**Minimum direct gap, electron affinity and ionisation energy for a set of films with (010) faces that contain nitrogen**

The table below lists the minimum direct gap, electron affinity and ionisation energy of 12 films with (010) faces that contain nitrogen, all calculated with PBEsol in VASP 6.6.1.

```
crystal          crystal structure                     film  minimum direct gap (eV)  electron affinity (eV)  ionisation energy (eV)
ScInN2(010)                 Pna2_1                   10.6 Å                      1.8                     2.9                   4.536
GeSnN2(010)                   Ima2                    7.7 Å                      1.9                     3.5                   4.736
Si6Sb2N4O3(010)                  –   8 Å, Sb at the surface                      1.4                     2.8                   4.185
ScAlInN3(010)                 Imm2                    8.9 Å                      1.6                     2.8                   4.398
NbNO(010)                   P2_1/c                    7.5 Å                      0.9                     2.3                   3.138
K4SeC4S3N4(010)                  –  13 Å, Se at the surface                      4.0                     1.9                   5.902
GaInN2(010)                 Pmc2_1                    5.8 Å                      1.0                     4.3                   5.256
Si2N2O(010)                      –    8 Å, N at the surface                      3.1                     3.6                   6.587
LaCN2Cl(010)                P2_1/m                    8.0 Å                      3.4                     2.3                   5.596
InAlN2(010)                     Cm                    8.3 Å                      1.1                     4.3                   5.409
AlGa2N3(010)                  Imm2                    4.7 Å                      1.8                     4.1                   5.430
YScN2(010)                    C2/m                    5.0 Å                      0.3                     2.9                   3.133
```

Of the crystals in the table, K4SeC4S3N4(010) has the largest minimum direct gap, at 4.0 eV, and YScN2(010) has the smallest, at 0.3 eV. There is a tendency here: the larger the minimum direct gap, the higher the ionisation energy. It does not hold for every pair. Not every pair follows this. The ionisation energy of ScInN2(010) (4.536 eV) is lower than that of InAlN2(010) (5.409 eV), even though ScInN2(010) has a larger minimum direct gap, 1.8 eV against 1.1 eV.